# Quasiparticle mass enhancement and maximum instantaneous d-shell moment of crystals of four elements

I ran 9 crystals of four elements through w2dynamics 1.1.5 on the bands of Quantum ESPRESSO 7.5 at the PBEsol+DMFT level. The table gives their quasiparticle mass enhancement and maximum instantaneous d-shell moment. Before these runs, the structures were relaxed with a different method, r2SCAN. DMFT describes the paramagnet at 600 K.

| crystal | mass enhancement | max. instantaneous moment of a d shell (μB) |
|---|---|---|
| TaVSi2P2 (P4mm) | 1.099 | 1.8 |
| Al2Ni2CuAg5 (Pm) | 2.032 | 1.0 |
| HfTiSi3Ge (C2) | 1.059 | 1.6 |
| Ba3CaRu2S9 (P-3m1) | 1.070 | 1.5 |
| ZrTaVN3 (P-6) | 1.181 | 1.7 |
| ZrTaVSi6 (P2) | 1.104 | 1.9 |
| ZrHfRuN3 (P3m1) | 1.022 | 1.3 |
| TiTaV2Ge2 (P4mm) | 1.175 | 1.8 |
| Nb2WCN2 (Amm2) | 1.060 | 1.6 |

There is no clear trend between maximum instantaneous d-shell moment and quasiparticle mass enhancement in these crystals. ZrHfRuN3 has the smallest quasiparticle mass enhancement here, 1.022. At the other end is Al2Ni2CuAg5, with 2.032.